# Calculated outward shift of the neighbours, maximum gap near the Fermi level and maximum shift of a host atom of point defects in crystals that contain gallium

The following table contains calculated outward shift of the neighbours, maximum gap near the Fermi level and maximum shift of a host atom for 12 point defects in crystals that contain gallium. All calculations used PBE and were run in the unnamed plane-wave code.

| crystal | crystal structure | defect | mean outward shift of neighbours (Å) | max. gap near the Fermi level (eV) | max. shift of a host atom (Å) |
|---|---|---|---|---|---|
| ScAl3Ga2N6 | C2/m | N vacancy (site 2 of 2), cell of 35 atoms | −0.02 | 1.73 | 0.203 |
| GaAlN2 | R-3m | N vacancy, cell of 51 atoms | 0.03 | 1.79 | 0.113 |
| AlGaAg2Se4 | I-4 | Al-on-Ag antisite (site 2 of 2), cell of 40 atoms | −0.12 | 0.46 | 0.126 |
| ScGa3C3 | P6_3/mmc | Ga vacancy (4-fold site), cell of 55 atoms | 0.08 | 0.50 | 0.296 |
| Sc2AlGaO6 | R3 | O vacancy (site 2 of 2), cell of 39 atoms | 0.01 | 2.16 | 0.256 |
| AlGaIn2N4 | I-4 | Al-on-Ga antisite, cell of 32 atoms | −0.06 | 0.94 | 0.057 |
| LuGaIn2O6 | R3 | In-on-Ga antisite, cell of 40 atoms | 0.12 | 1.94 | 0.148 |
| Ga2AsP | Cm | As vacancy (site 1 of 2), cell of 31 atoms | −0.19 | 0.75 | 0.572 |
| Be2Al3GaO8 | Pm | O vacancy (site 5 of 8), cell of 41 atoms | 0.04 | 2.04 | 0.240 |
| AlGa3In2N6 | P3m1 | Al-on-In antisite (site 2 of 2), cell of 36 atoms | −0.21 | 0.61 | 0.244 |
| Ga3AsP2 | Cm | Ga-on-As antisite (site 1 of 2), cell of 36 atoms | 0.00 | 0.52 | 0.108 |
| AlGaGeO5 | Pc | Al vacancy (5-fold site), cell of 31 atoms | 0.15 | 2.22 | 0.539 |

For the crystals considered here, knowing the maximum shift of a host atom gives little indication of the maximum gap near the Fermi level. Although the maximum shift of a host atom is nearly identical for the O vacancy in Be2Al3GaO8 (0.240 Å) and the Al-on-In antisite in AlGa3In2N6 (0.244 Å), their maximum gaps near the Fermi level differ markedly, at 2.04 eV and 0.61 eV. The maximum shift of a host atom ranges from 0.057 Å for the Al-on-Ga antisite in AlGaIn2N4 to 0.572 Å for the As vacancy in Ga2AsP.